We calculated the density and volume per atom of 13 crystals of two elements. The method was MACE-MPA-0, and the program was MACE. The results are in the table. Unlike the other columns, the mean atomic mass was not computed. It was derived from the formula.

| crystal | structure | density (g/cm³) | volume per atom (Å³) | mean atomic mass (u) |
|---|---|---|---|---|
| Cs2Te3 | Cmc2_1 | 4.3 | 49.554 | 129.7 |
| In2Se3 | Pnma | 4.8 | 32.379 | 93.3 |
| La3Si2 | P4/mbm | 5.7 | 27.749 | 94.6 |
| GeS2 | P4_12_12 | 3.0 | 25.217 | 45.6 |
| SiGe | P6_3mc | 3.8 | 21.768 | 50.4 |
| Zr3S | R-3c | 5.9 | 21.645 | 76.4 |
| TaAg3 | Cu3Au type | 11.5 | 18.154 | 126.1 |
| TaMo | R-3m | 13.4 | 17.109 | 138.4 |
| PdGe | Pnma | 9.0 | 16.477 | 89.5 |
| HfSi2 | I4/mmm | 8.1 | 16.079 | 78.2 |
| TaRu | CsCl type | 14.7 | 15.895 | 141.0 |
| Ni3Mo | Pmmn | 9.4 | 11.978 | 68.0 |
| Be2C | antifluorite | 2.6 | 6.466 | 10.0 |

- Mean atomic mass and density tended to rise together. A higher mean atomic mass usually came with a higher density.
- The tendency failed for Cs2Te3 and Ni3Mo. Cs2Te3 had a higher mean atomic mass (129.7 u against 68.0 u). But its density of 4.3 g/cm³ was lower than the 9.4 g/cm³ of Ni3Mo.
- Why was Cs2Te3 less dense than Ni3Mo despite its heavier atoms? Its atoms took up more room, 49.554 Å³ against 11.978 Å³. Density is mean atomic mass divided by volume per atom, so the volume settled it.
- The highest density belonged to TaRu. It came to 14.7 g/cm³. The lowest belonged to Be2C, at 2.6 g/cm³.
- The mean density was 13.2 g/cm³ for the 3 crystals that contain tantalum. It was 5.7 g/cm³ for all other crystals.